For this table I ran Quantum ESPRESSO 7.5 with LDA on 8 crystals of space group P-4m2 and took their minimum direct gaps from the output. I should mention that the geometries were relaxed beforehand with r2SCAN. Keep in mind that the mean atomic mass is not a computed result. It is fixed by the composition.

| crystal | minimum direct gap (eV) | mean atomic mass (u) |
|---|---|---|
| LiInSe2 | 1.030 | 70 |
| Hf3SnO8 | 2.597 | 65 |
| GaAlAs2 | 0.870 | 62 |
| ZrHfO4 | 4.315 | 56 |
| HfGeO4 | 1.192 | 53 |
| AlInP2 | 1.483 | 51 |
| RbTiCuN2 | 1.170 | 45 |
| Si3Ge | 0.542 | 39 |

As far as I can tell, knowing the minimum direct gap of a crystal in this set tells you little about its mean atomic mass. ZrHfO4 comes out on top in minimum direct gap at 4.315 eV, while Si3Ge sits at the bottom with 0.542 eV.